Calculated elastic constant C13, density, formation energy and mean nearest-neighbour distance of crystals that contain magnesium

The table below lists the elastic constant C13, density, formation energy and mean nearest-neighbour distance of 12 crystals that contain magnesium, as calculated with PBE in SIESTA.

| crystal | C13 (GPa) | density (g/cm³) | formation energy (eV/atom) | mean nearest-neighbour distance (Å) |
|---|---|---|---|---|
| SrMg2Bi2 (P-3m1) | 19.7 | 5.584 | −0.622 | 3.0784 |
| Mg3Cu2O5 (I4/mmm) | 101.0 | 4.782 | −1.862 | 2.1156 |
| MgGeSbN (P3m1) | 18.6 | 4.439 | −0.173 | 2.1658 |
| MgGeN2 (R3m) | 48.7 | 4.131 | −0.499 | 1.9088 |
| Mg3Sb2 (P-3m1) | 20.7 | 3.891 | −0.361 | 2.9192 |
| Mg3Te2Se (P6_3mc) | 24.6 | 3.508 | −0.990 | 2.7119 |
| Mg3As2 (P-3m1) | 21.8 | 3.367 | −0.619 | 2.7051 |
| Li2MgC2O6 (R-3) | −0.9 | 2.528 | −1.970 | 1.5047 |
| Mg4SiGe (P4/mmm) | 23.0 | 2.480 | −0.203 | 2.7782 |
| Mg3P2 (P-3m1) | 30.7 | 2.244 | −0.653 | 2.6113 |
| MgAl (R-3m) | 36.2 | 2.169 | 0.016 | 2.9999 |
| CaMgH4 (P4/mmm) | 12.6 | 1.721 | −0.372 | 2.1718 |

Within this set, the density does not follow the elastic constant C13 in any recognizable way. Of all the entries, Mg3Cu2O5 shows the highest elastic constant C13 (101.0 GPa) and Li2MgC2O6 the lowest (−0.9 GPa). Replacing one element by its heavier congeners gives Mg3P2 30.7 GPa, Mg3As2 21.8 GPa, Mg3Sb2 20.7 GPa, and the elastic constant C13 decreases each time.

Volumes calculated with PBE tend to be slightly larger than measured ones, so the densities are slightly too low.